### Table of density and formation energy: crystals of space group Pm

Using UPET 0.3.1 at the PET-OMAD-S level, I obtained the density and formation energy of 7 crystals of space group Pm, as listed below.

\begin{tabular}{lrr}
\hline
crystal & density (g/cm³) & formation energy (eV/atom) \\
\hline
Cu3Ag3Sn2 & 9.7 & 0.0230 \\
Pd2PtSnTe4 & 9.2 & -0.2463 \\
Sn2Pb2TeSeS2 & 6.8 & -0.4251 \\
Al3In2B3N8 & 4.9 & -0.7409 \\
Mg3CdHgSe4S & 4.6 & -0.9012 \\
Hf3SiGe2N8 & 6.9 & -0.9849 \\
Sc4Ga3BN8 & 4.4 & -1.1036 \\
\hline
\end{tabular}

Crystals with a higher formation energy mostly have a higher density as well. I note an exception in Al3In2B3N8 and Hf3SiGe2N8: Al3In2B3N8 has the higher formation energy (−0.7409 eV/atom, against −0.9849 eV/atom for Hf3SiGe2N8), while its density of 4.9 g/cm³ is lower than the 6.9 g/cm³ of Hf3SiGe2N8. I find the highest formation energy for Cu3Ag3Sn2 (0.0230 eV/atom) and the lowest for Sc4Ga3BN8 (−1.1036 eV/atom).